# Table of band gaps for crystals of space group P3m1 that contain sulfur

The band gaps given here for 8 crystals of space group P3m1 that contain sulfur came from r2SCAN+SOC calculations run in the unnamed code. Relaxed structures were taken from prior r2SCAN calculations. Mean atomic masses were taken from the formulas, not from the calculations.

| crystal | band gap (eV) | mean atomic mass (u) |
|---|---|---|
| Ca3SiS | 1.08 | 36.08 |
| Mg2Zn2TeS3 | 0.39 | 50.39 |
| Zn3SiS | 0.00 | 51.26 |
| Sr3SiS | 0.79 | 64.60 |
| Zn2Cd2TeS3 | 0.00 | 72.42 |
| Cd3SiS | 0.00 | 79.47 |
| Zn2Hg2TeS3 | 0.00 | 94.47 |
| HgGeS | 1.15 | 101.76 |

Knowing the mean atomic mass of a crystal here gave no clear indication of its band gap.